For 7 crystals that contain cobalt, the mean nearest-neighbour distance and density of states near the Fermi level were calculated with PBE, using VASP, and the results are collected in the following table.

| crystal | mean nearest-neighbour distance (Å) | DOS within 0.2 eV of the Fermi level (states/eV per atom) |
|---|---|---|
| V6CoCu (P-6m2) | 2.58 | 1.52 |
| Co2NiSiGe (P-6m2) | 2.36 | 0.89 |
| FeCo7 (Cmm2) | 2.47 | 0.88 |
| Ti3Co3Si2Ge (P-6) | 2.42 | 0.80 |
| Co3W (Cu3Au type) | 2.54 | 0.65 |
| CoNiSi2 (P2_1) | 2.34 | 0.42 |
| YCo2B2 (I4/mmm) | 2.18 | 0.34 |

In general, the mean nearest-neighbour distance increases with the density of states near the Fermi level, although the correspondence is not strict. Co2NiSiGe departs from this tendency. Its density of states near the Fermi level is higher than that of Co3W (0.89 states/eV per atom against 0.65 states/eV per atom), yet its mean nearest-neighbour distance is smaller (2.36 Å against 2.54 Å). Of the crystals listed, V6CoCu has the largest mean nearest-neighbour distance, at 2.58 Å, and YCo2B2 the smallest mean nearest-neighbour distance, at 2.18 Å.